# Birefringence and effective electron mass for a set of crystals that contain zinc

The table below lists the calculated birefringence and effective electron mass of 7 crystals that contain zinc. All values were obtained with r2SCAN+D3(BJ) in the unnamed code.

| crystal | structure | birefringence, extraordinary less ordinary index | electron mass (mₑ) |
|---|---|---|---|
| HfZnF6 | R-3 | 0.013 | 0.571 |
| K2MgZnF6 | Fm-3m | 0.000 | 0.530 |
| KZnF3 | cubic perovskite | 0.000 | 0.460 |
| ZnSe | zinc blende | 0.000 | 0.127 |
| Zn2AlAgS4 | I-42m | -0.032 | 0.220 |
| HfZnO3 | R-3 | -0.122 | 0.409 |
| MgTiZnSnO6 | R3 | -0.185 | 1.129 |

Among these crystals, HfZnF6 has the highest birefringence (0.013), while MgTiZnSnO6 has the lowest (-0.185). For these crystals, knowing the birefringence says little about the effective electron mass. The mean birefringence is -0.085 for the crystals outside the group of 3 that contain fluorine, and 0.004 within that group.